**A table of films with (001) faces and their mean nearest-neighbour distance, surface energy, work function and density of states near the Fermi level**

This table covers 8 films with (001) faces. Its columns show the mean nearest-neighbour distance, surface energy, work function and density of states near the Fermi level. Each value is the result of a calculation with r2SCAN, done in VASP 6.6.1.

```json
[
  {"crystal": "Ti2N(001)", "crystal structure": "rutile", "film": "6.0 Å", "mean nearest-neighbour distance (Å)": 1.974, "surface energy (J/m²)": 2.854, "work function (eV)": 3.1, "DOS within 0.2 eV of the Fermi level (states/eV per atom)": 0.97},
  {"crystal": "TiNbN2(001)", "crystal structure": "I4_1/amd", "film": "4.3 Å", "mean nearest-neighbour distance (Å)": 2.134, "surface energy (J/m²)": 1.411, "work function (eV)": 2.7, "DOS within 0.2 eV of the Fermi level (states/eV per atom)": 0.60},
  {"crystal": "Ba2MoO4(001)", "crystal structure": "I4/mmm", "film": "6.7 Å", "mean nearest-neighbour distance (Å)": 2.253, "surface energy (J/m²)": 0.506, "work function (eV)": 1.5, "DOS within 0.2 eV of the Fermi level (states/eV per atom)": 0.54},
  {"crystal": "NiSi(001)", "crystal structure": "P2_13", "film": "11.2 Å", "mean nearest-neighbour distance (Å)": 2.309, "surface energy (J/m²)": 0.892, "work function (eV)": 4.8, "DOS within 0.2 eV of the Fermi level (states/eV per atom)": 0.32},
  {"crystal": "YS(001)", "crystal structure": "rock salt", "film": "16.4 Å", "mean nearest-neighbour distance (Å)": 2.698, "surface energy (J/m²)": 0.678, "work function (eV)": 2.2, "DOS within 0.2 eV of the Fermi level (states/eV per atom)": 0.39},
  {"crystal": "TiAl2(001)", "crystal structure": "I4_1/amd", "film": "18.1 Å", "mean nearest-neighbour distance (Å)": 2.724, "surface energy (J/m²)": 1.715, "work function (eV)": 4.3, "DOS within 0.2 eV of the Fermi level (states/eV per atom)": 0.41},
  {"crystal": "ThSb(001)", "crystal structure": "rock salt", "film": "9.4 Å", "mean nearest-neighbour distance (Å)": 3.104, "surface energy (J/m²)": 0.662, "work function (eV)": 3.2, "DOS within 0.2 eV of the Fermi level (states/eV per atom)": 0.58},
  {"crystal": "LaBi(001)", "crystal structure": "rock salt", "film": "16.4 Å", "mean nearest-neighbour distance (Å)": 3.289, "surface energy (J/m²)": 0.512, "work function (eV)": 3.8, "DOS within 0.2 eV of the Fermi level (states/eV per atom)": 0.07}
]
```

At the top for density of states near the Fermi level stands Ti2N(001), with 0.97 states/eV per atom. At the bottom stands LaBi(001), with 0.07 states/eV per atom. Sort the crystals by density of states near the Fermi level, and the mean nearest-neighbour distance mostly falls as you go. The tendency does not hold for ThSb(001) and NiSi(001). With 0.58 states/eV per atom against 0.32 states/eV per atom, ThSb(001) has the higher density of states near the Fermi level, but with 3.104 Å against 2.309 Å, its mean nearest-neighbour distance is larger.